### Calculated formation energy, density and mean nearest-neighbour distance of crystals of space group P3m1 that contain tin

The table contains 13 crystals of space group P3m1 that contain tin. For each crystal it shows the formation energy, density and mean nearest-neighbour distance, calculated with PBE in GPAW.

```
crystal	formation energy (eV/atom)	density (g/cm³)	mean nearest-neighbour distance (Å)
Li18Si3Sn5	-0.31	2.9	2.688
SiSnC4	0.91	5.1	1.757
VGaSnC	0.49	5.9	2.102
ZnSnN2	0.17	6.3	2.060
Ge7Sn	0.04	5.1	2.522
Si6Ge9Sn	0.06	4.2	2.450
CuAg2Sn	0.15	8.8	2.773
Si2Sn	0.17	3.8	2.490
Si2Ge3Sn7	0.10	5.0	2.630
Si3Sn	0.15	3.5	2.438
Si12SnC3	0.30	3.0	2.114
MgZn5Sn2Te8	-0.38	5.0	2.735
Nb3Ge2SnC2	0.39	6.6	2.276
```

Among these crystals, the formation energy ranges from -0.38 eV/atom for MgZn5Sn2Te8 to 0.91 eV/atom for SiSnC4. The table shows a tendency for the formation energy to decrease as the mean nearest-neighbour distance increases. Some crystals do not fit this tendency. Compare CuAg2Sn and Ge7Sn. CuAg2Sn has the larger mean nearest-neighbour distance, 2.773 Å against 2.522 Å. Its formation energy, however, is higher: 0.15 eV/atom against 0.04 eV/atom.